Consider the following 7 crystals that contain nitrogen. Their density, density of states near the Fermi level and volume per atom were calculated using the unnamed plane-wave code at the PBEsol level, and the results are given in the table. The mean atomic mass is simply worked out from the formula, and so stands apart from the calculated values.

```
crystal,structure,density (g/cm³),DOS within 0.2 eV of the Fermi level (states/eV per atom),volume per atom (Å³),mean atomic mass (u)
ZrMo2CN2,P3m1,8.4,0.489,10.6,53.86
Ti2VMoN2,Imm2,6.4,0.737,11.7,45.11
ZrTiVN3,I4mm,6.4,0.548,10.0,38.68
ZrHfNb2N4,Cmmm,9.6,0.426,11.0,63.94
Ta2NbCN2,P3m1,12.6,0.398,10.8,82.47
WSiN2,P3m1,9.7,0.089,10.3,59.98
Nb2N3,P-3m1,7.4,0.360,10.3,45.57
```

As a general tendency, where the density is higher, the mean atomic mass is higher too. Compare WSiN2 with ZrHfNb2N4: WSiN2 has the higher density, 9.7 g/cm³ as against 9.6 g/cm³, and yet its mean atomic mass (59.98 u) is lower than that of ZrHfNb2N4 (63.94 u). Of the crystals listed, 3 contain niobium. Their mean density is 9.9 g/cm³, against 7.7 g/cm³ for the others.